Calculated values of maximum gap near the Fermi level and change in volume per atom are reported here for 12 point defects in crystals that contain sulfur. They were obtained with the unnamed plane-wave code at the PBEsol level.

\begin{tabular}{lrrrr}
\hline
crystal & crystal structure & defect & max. gap near the Fermi level (eV) & change in volume (\%) \\
\hline
Ge2TeS & Cm & 25\% I, −2\% biaxial strain in the (100) plane & 0.459 & 10.107 \\
SrSnS3 & Pnma & Bi-doped, cell of 40 atoms & 0.465 & 0.822 \\
PtS & P4\_2/mmc & 6.25\% As, −0.75\% biaxial strain in the (001) plane & 0.516 & 0.894 \\
SrS3 & Aea2 & 12.5\% Lu & 0.546 & -2.937 \\
Sr2ZnCu2S2O2 & I4/mmm & 10\% Cl & 0.649 & 4.409 \\
NaCrS2 & R-3m & Br-doped, cell of 28 atoms & 0.781 & 2.182 \\
Sb4SeS5 & P2\_1/m & P-doped, cell of 40 atoms & 0.869 & -0.906 \\
Cu2SiS3 & Cmc2\_1 & Ag-doped, cell of 36 atoms & 1.216 & 1.577 \\
BaTiS4 & C2/c & Zr-doped, cell of 48 atoms & 1.290 & 0.872 \\
Zn5Se2S3 & I-4m2 & Al-doped, cell of 50 atoms & 1.515 & 1.051 \\
CaLa2S4 & I-42d & I-doped, cell of 28 atoms & 1.892 & 2.325 \\
Mg2ZnSe2S & Cmc2\_1 & Te-doped, cell of 48 atoms & 2.296 & 0.981 \\
\hline
\end{tabular}

The maximum gap near the Fermi level and the change in volume per atom do not appear to be correlated in any obvious way for these crystals. Ge2TeS with 25% I (0.459 eV) and Bi-doped SrSnS3 (0.465 eV) differ little in maximum gap near the Fermi level. Their changes in volume per atom, 10.107 % and 0.822 %, are however clearly distinct. The change in volume per atom ranges from −2.937 % for SrS3 with 12.5% Lu to 10.107 % for Ge2TeS with 25% I.